For 10 crystals that contain selenium we calculated the densities of states near the Fermi level with LAK in VASP, and the table collects the results. The geometry of each crystal comes from an earlier relaxation with PBEsol. The mean atomic mass is just the formula's atomic masses averaged, so it is not an output of the calculations.

```json
[
  {"crystal": "V2SeS", "structure": "C2/m", "DOS within 0.2 eV of the Fermi level (states/eV per atom)": 0.883, "mean atomic mass (u)": 53.2},
  {"crystal": "NaNiSe2", "structure": "C2/c", "DOS within 0.2 eV of the Fermi level (states/eV per atom)": 0.594, "mean atomic mass (u)": 59.9},
  {"crystal": "Cu3Se2", "structure": "P-42_1m", "DOS within 0.2 eV of the Fermi level (states/eV per atom)": 0.818, "mean atomic mass (u)": 69.7},
  {"crystal": "Ba2CuWSe6", "structure": "I4/m", "DOS within 0.2 eV of the Fermi level (states/eV per atom)": 0.535, "mean atomic mass (u)": 99.6},
  {"crystal": "LiBTeSe", "structure": "Pmm2", "DOS within 0.2 eV of the Fermi level (states/eV per atom)": 0.087, "mean atomic mass (u)": 56.1},
  {"crystal": "ZrSnSe4", "structure": "P-4m2", "DOS within 0.2 eV of the Fermi level (states/eV per atom)": 0.111, "mean atomic mass (u)": 87.6},
  {"crystal": "AlAuSe2", "structure": "P3m1", "DOS within 0.2 eV of the Fermi level (states/eV per atom)": 0.151, "mean atomic mass (u)": 95.5},
  {"crystal": "PdPtTe2Se2", "structure": "Pm", "DOS within 0.2 eV of the Fermi level (states/eV per atom)": 0.367, "mean atomic mass (u)": 119.1},
  {"crystal": "SrSn2PbSe6", "structure": "P4/mmm", "DOS within 0.2 eV of the Fermi level (states/eV per atom)": 0.369, "mean atomic mass (u)": 100.6},
  {"crystal": "Cd2TeSe", "structure": "R-3m", "DOS within 0.2 eV of the Fermi level (states/eV per atom)": 0.184, "mean atomic mass (u)": 107.8}
]
```

The density of states near the Fermi level spans from 0.087 states/eV per atom for LiBTeSe up to 0.883 states/eV per atom for V2SeS. Sorting by density of states near the Fermi level tells you little about the mean atomic mass. The two don't follow each other in any obvious way in this set. Group the crystals into those that contain tellurium, 3 of them, and the others. The mean density of states near the Fermi level is 0.213 states/eV per atom for the first group and 0.494 states/eV per atom for the second.